Volume per atom and density in a set of crystals that contain cobalt

For this part of the report we calculated the volume per atom and density of 18 crystals that contain cobalt using PET-OMAD-S in UPET, and the results are collected in the table. Only the mean atomic mass is not a calculated result here. It follows from the formula alone.

| crystal | structure | mean atomic mass (u) | volume per atom (Å³) | density (g/cm³) |
|---|---|---|---|---|
| TaAlCo2 | P4/mmm | 81 | 12.47 | 10.85 |
| CoNiSi2 | P2_1 | 43 | 10.79 | 6.69 |
| LaCo2SiGe | I4mm | 71 | 16.02 | 7.41 |
| Al3CoRh2 | P-3m1 | 58 | 12.54 | 7.63 |
| TiAlCoRh | P4mm | 59 | 12.93 | 7.60 |
| V3Co | Pm-3n | 53 | 12.07 | 7.28 |
| InCo2Sb | C2/m | 89 | 15.99 | 9.20 |
| CoN | zinc blende | 36 | 9.22 | 6.57 |
| HfCo2 | cubic Laves | 99 | 12.93 | 12.69 |
| Co3NiSi8 | Cmmm | 38 | 12.56 | 5.07 |
| Co2PF | R-3m | 42 | 9.97 | 6.99 |
| GaCo2As | P2_1 | 66 | 12.09 | 9.02 |
| Co2PdPtSi2 | P-4m2 | 79 | 13.30 | 9.89 |
| Ti3NbCo12 | Cmmm | 59 | 11.09 | 8.83 |
| InCoAuBi | Pmn2_1 | 145 | 19.92 | 12.08 |
| CoSbS | P2_13 | 71 | 15.92 | 7.40 |
| CoMoGe2 | P2_1 | 75 | 13.75 | 9.06 |
| Nb4CoSi | P4/mcc | 76 | 15.61 | 8.13 |

When we compare the density with the mean atomic mass, we see that a higher density usually comes with a higher mean atomic mass. One case that goes against this is Al3CoRh2 compared with CoSbS. With a density of 7.63 g/cm³ against 7.40 g/cm³, Al3CoRh2 has the higher density, but its mean atomic mass of 58 u is lower than the 71 u of CoSbS. The lower density of CoSbS comes from the extra space its atoms need. Its volume per atom is 15.92 Å³, while that of Al3CoRh2 is 12.54 Å³. This outweighs the heavier atoms of CoSbS. Ti3NbCo12 and LaCo2SiGe also break the pattern: Ti3NbCo12 has the higher density (8.83 g/cm³ against 7.41 g/cm³), yet its mean atomic mass of 59 u is lower than the 71 u of LaCo2SiGe. LaCo2SiGe is less dense than Ti3NbCo12 because its volume per atom of 16.02 Å³ is larger than the 11.09 Å³ of Ti3NbCo12. The bigger volume more than cancels out the heavier atoms. HfCo2 comes out with the highest density in the table, 12.69 g/cm³, while Co3NiSi8 has the lowest, 5.07 g/cm³.